For 17 crystals that contain zinc, the table gives band gaps. The values come from mBJ calculations that I run in VASP. These values use structures that I first relax with PBEsol. No calculation goes into the mean atomic mass. The formula fixes it.

| crystal | mean atomic mass (u) | band gap (eV) |
|---|---|---|
| ZnCdO2 (R3m) | 52.45 | 1.68 |
| MgZnO2 (P-4m2) | 30.42 | 3.80 |
| Mg5ZnO6 (Cmmm) | 23.57 | 4.62 |
| Mg2ZnCdS4 (P4mm) | 44.33 | 2.03 |
| Zn2CdHg7Te10 (P1) | 146.17 | 0.56 |
| ZnHgTeSe (Pmm2) | 118.14 | 0.85 |
| Zn3GaInO6 (R3m) | 43.33 | 2.76 |
| Mg3ZnSO3 (Amm2) | 27.29 | 3.02 |
| ZnCdCu4Si2Se8 (Pm) | 69.99 | 1.22 |
| ZnS (P3m1) | 48.72 | 3.84 |
| Cs2ZnS2O6 (R-3m) | 44.66 | 6.61 |
| ZnHgSe2 (R3m) | 105.98 | 1.01 |
| Zn6TeSe3S2 (C2) | 68.41 | 2.77 |
| Zn8SeS7 (P3m1) | 51.65 | 3.14 |
| MgZnW2O8 (P2) | 48.78 | 4.14 |
| ZnCdO2 (Pmc2_1) | 52.45 | 1.77 |
| TiZn2SnO6 (R3) | 39.33 | 3.81 |

The band gap ranges from 0.56 eV for Zn2CdHg7Te10 up to 6.61 eV for Cs2ZnS2O6. I see a tendency for the mean atomic mass to be lower in crystals whose band gap is larger. Against this tendency, Cs2ZnS2O6 has a larger band gap than Mg3ZnSO3 (6.61 eV against 3.02 eV) and yet a higher mean atomic mass (44.66 u against 27.29 u). The mean band gap is 0.81 eV among the crystals that contain mercury (there are 3) and 3.23 eV among the others.